## Computed mean nearest-neighbour distance and surface energy for films with (11-20) faces

The table below lists the mean nearest-neighbour distance and surface energy of 7 films with (11-20) faces, as calculated with PET-OMat-S in UPET.

\begin{tabular}{lrrrr}
\hline
crystal & crystal structure & film & mean nearest-neighbour distance (Å) & surface energy (J/m²) \\
\hline
WMo2C3(11-20) & P-6m2 & 4.3 Å & 2.08 & 3.54 \\
CsK3Cl4(11-20) & R-3m & 4.6 Å & 3.04 & 0.19 \\
Cs4PBr(11-20) & R-3m & 15.6 Å & 3.49 & 0.09 \\
AlAg(11-20) & WC type & 7.4 Å & 2.71 & 0.83 \\
HfTiCN(11-20) & R3m & 7.8 Å & 2.09 & 2.91 \\
Fe2TeSe(11-20) & R-3m & 3.6 Å & 2.43 & 0.13 \\
InAgS2(11-20) & P3m1 & 6.1 Å & 2.45 & 0.22 \\
\hline
\end{tabular}

At 3.54 J/m², the surface energy of WMo2C3(11-20) is the highest in this set. That of Cs4PBr(11-20), at 0.09 J/m², is the lowest. The data indicate that surface energy and mean nearest-neighbour distance tend to move in opposite directions. A higher surface energy is mostly accompanied by a smaller mean nearest-neighbour distance. The tendency is not followed by AlAg(11-20) and Fe2TeSe(11-20). Here AlAg(11-20) has the higher surface energy, 0.83 J/m² compared with 0.13 J/m², while its mean nearest-neighbour distance of 2.71 Å is larger than the value of 2.43 Å for Fe2TeSe(11-20).